All values in the table are calculated. They cover the defect formation energy and density of states near the Fermi level of 13 point defects in crystals that contain carbon and come from PBE runs in Quantum ESPRESSO.

\begin{tabular}{lrrrr}
\hline
crystal & crystal structure & defect & defect formation energy (eV) & DOS within 0.4 eV of the Fermi level (states/eV per atom) \\
\hline
HfTaAlC & P-3m1 & Hf vacancy, cell of 31 atoms & 5.518 & 0.456 \\
TaC & zinc blende & C vacancy, cell of 31 atoms & 2.130 & 0.451 \\
TaWC & P3m1 & C vacancy, cell of 26 atoms & 2.007 & 0.447 \\
TaSiSnC & Pmm2 & Sn vacancy, cell of 31 atoms & -0.011 & 0.444 \\
MoSiC2 & P6\_3mc & Cu interstitial, cell of 33 atoms & 1.324 & 0.428 \\
TiTaCN & P4/mmm & C-on-N antisite, cell of 32 atoms & 0.792 & 0.350 \\
Ti4CN3 & P4/mmm & C interstitial, cell of 33 atoms & 5.380 & 0.333 \\
Ta3CN2 & P-6m2 & H interstitial, cell of 25 atoms & 0.006 & 0.331 \\
TaSiC2 & P3m1 & C-on-Si antisite (site 1 of 2), +1.5\% biaxial strain in the (0001) plane, cell of 32 atoms & 5.000 & 0.285 \\
Hf3CN2 & I4/mmm & Hf vacancy (next to 4 C and 2 N), cell of 29 atoms & 5.146 & 0.226 \\
Si5C & C2/m & Si vacancy (site 4 of 5), cell of 23 atoms & 2.247 & 0.197 \\
VAlC2 & P3m1 & Al-on-V antisite (5-fold site), cell of 32 atoms & 0.943 & 0.170 \\
Ga2CO & P3m1 & Ga interstitial, cell of 37 atoms & 1.950 & 0.065 \\
\hline
\end{tabular}

The density of states near the Fermi level and the defect formation energy do not appear to be related here in any clear way. Each defect is neutral, and its energy assumes atoms are exchanged with the pure elements.